Below are the change in volume per atom and distance to the site's neighbours for 18 point defects in crystals that contain cadmium, calculated with PBEsol as implemented in VASP.

| crystal | crystal structure | defect | change in volume (%) | mean distance to neighbours (Å) |
|---|---|---|---|---|
| Cd4SeS3 | P3m1 | 25% Al | -2.6 | 2.4518 |
| Al2CdSe4 | I4_1/amd | Ag-doped, cell of 28 atoms | -0.9 | 2.5595 |
| Cd | hcp | 4.17% Li | -0.8 | 3.0352 |
| MgCdTe2 | P-4m2 | 25% In | 2.3 | 2.9296 |
| MgZn2CdO4 | Pm | 6.25% N | 0.2 | 2.0561 |
| ZnCdTe2 | P3m1 | Cl-doped, cell of 36 atoms | -0.1 | 2.7433 |
| CdTe | wurtzite | 25% Ga | -1.7 | 2.7346 |
| CsCdBr3 | cubic perovskite | 25% Au | 0.8 | 2.7248 |
| CdCu2SiSe4 | I-4 | Ag-doped, cell of 32 atoms | -0.7 | 2.5641 |
| Mg3CdO4 | Amm2 | In-doped, cell of 32 atoms | 0.4 | 2.0886 |
| ZrCdN2 | R-3m | S-doped, cell of 28 atoms | 4.1 | 2.5945 |
| In2CdSe4 | P-42m | Al-doped, +1% biaxial strain in the (001) plane, cell of 28 atoms | -1.3 | 2.4260 |
| Cd5Se4S | R3m | Ag-doped, cell of 30 atoms | -0.8 | 2.5705 |
| CdHgS2 | Cm | 25% Mn, +0.8% biaxial strain in the (10-10) plane | -1.8 | 2.4015 |
| Cd2GeSnO6 | R3 | Sb-doped, cell of 40 atoms | 3.4 | 2.0067 |
| MgZnCdO3 | Cm | Ni-doped, cell of 36 atoms | -0.3 | 1.9462 |
| ZnCd5Te5Se | P3m1 | Br-doped, cell of 36 atoms | 0.4 | 2.8629 |
| MgCdSeS | P3m1 | Al-doped, cell of 36 atoms | 0.4 | 2.3934 |

Looking at the distance to the site's neighbours, the extremes are Cd with 4.17% Li at 3.0352 Å and Ni-doped MgZnCdO3 at 1.9462 Å. The change in volume per atom does not follow the distance to the site's neighbours in any clear way in this set. Splitting the table, the 4 crystals that contain oxygen come to a mean distance to the site's neighbours of 2.0244 Å, and the others to 2.6423 Å. Ag-doped Al2CdSe4 and S-doped ZrCdN2 are close in distance to the site's neighbours (2.5595 Å compared with 2.5945 Å) while their change in volume per atom values, -0.9 % and 4.1 %, are well apart.